## Point defects in crystals that contain copper: distance to the site's neighbours and change in volume per atom

The distance to the site's neighbours and change in volume per atom of 8 point defects in crystals that contain copper were calculated with PBEsol in the unnamed plane-wave code, and the results are collected in the following table.

\begin{tabular}{lrrrr}
\hline
crystal & crystal structure & defect & mean distance to neighbours (Å) & change in volume (\%) \\
\hline
K5CuSb2 & R-3m & S-doped, +1.2\% biaxial strain in the (0001) plane, cell of 32 atoms & 2.16 & -0.5 \\
ZnCu2SiTe4 & I-42m & Fe-doped, cell of 32 atoms & 2.52 & -0.5 \\
Cu2ZnSnSe4 & I-4 & In-doped, cell of 32 atoms & 2.62 & 3.9 \\
GaCuSe2 & I-42d & Bi-doped, cell of 32 atoms & 2.62 & 2.0 \\
Al4CuPt3 & R3 & 12.5\% Sn & 2.70 & 3.8 \\
InCuTe2 & I-42d & Bi-doped, cell of 32 atoms & 2.73 & 0.3 \\
Ti2Cu & I4/mmm & Co-doped, cell of 27 atoms & 2.74 & -0.9 \\
Zn2AlCuTe4 & I-42m & In-doped, cell of 40 atoms & 2.79 & 1.0 \\
\hline
\end{tabular}

With 2.79 Å, In-doped Zn2AlCuTe4 has the largest distance to the site's neighbours of all entries, whereas the distance to the site's neighbours of S-doped K5CuSb2, 2.16 Å, is the smallest. Neither a rising nor a falling trend of the change in volume per atom with the distance to the site's neighbours can be identified in these data.